## Substitution energy, change in volume per atom and distance to the site's neighbours of point defects in crystals that contain hafnium

For 12 point defects in crystals that contain hafnium, substitution energy, change in volume per atom and distance to the site's neighbours were calculated with SevenNet-0 using SevenNet and are tabulated below.

```
crystal    crystal structure                                                            defect  substitution energy (eV)  change in volume (%)  mean distance to neighbours (Å)
HfC                   I4/mmm  S-doped, +1% biaxial strain in the (001) plane, cell of 32 atoms                      -1.1                 0.919                           2.4634
Hf4Co7Ge6              Im-3m                                        Al-doped, cell of 34 atoms                       0.0                 1.456                           2.5474
Ba2ZrHfO6             P4/mmm                                         F-doped, cell of 30 atoms                       0.2                 0.663                           2.2630
HfN                rock salt                                         F-doped, cell of 32 atoms                       0.9                 1.295                           2.4611
ZrHfO4                 P-4m2                                        Ti-doped, cell of 24 atoms                       1.0                -2.425                           1.8966
ZrHf3N4               P4/mmm                                         C-doped, cell of 32 atoms                       1.2                 0.463                           2.2637
Zr3HfO8                I-42m                                        Ta-doped, cell of 24 atoms                       2.1                -0.068                           1.9534
Hf4CN3                  R-3m                                         P-doped, cell of 32 atoms                       2.7                 2.947                           2.4462
ZrHfN2                 P-6m2                                         P-doped, cell of 36 atoms                       2.9                 2.757                           2.4510
HfNi2Si2              I4/mmm                                        Bi-doped, cell of 25 atoms                       3.1                 5.049                           2.5647
Mg2Hf3O8              P6_3mc                                        In-doped, cell of 26 atoms                       3.6                 4.133                           2.2306
HfO2                  Pca2_1                                         H-doped, cell of 24 atoms                       5.4                 0.080                           2.2147
```

Of all entries, Bi-doped HfNi2Si2 has the largest change in volume per atom and Ti-doped ZrHfO4 the smallest change in volume per atom, at 5.049 % and -2.425 %. Distance to the site's neighbours and change in volume per atom tend to rise together. The trend does not hold for S-doped HfC and In-doped Mg2Hf3O8. S-doped HfC has the larger distance to the site's neighbours, 2.4634 Å against 2.2306 Å, but its change in volume per atom is smaller, 0.919 % against 4.133 %. Mean change in volume per atom: 0.278 % for the 5 crystals that contain zirconium, 2.268 % for the rest.

Only neutral defects are considered, and atoms are exchanged with the pure elements.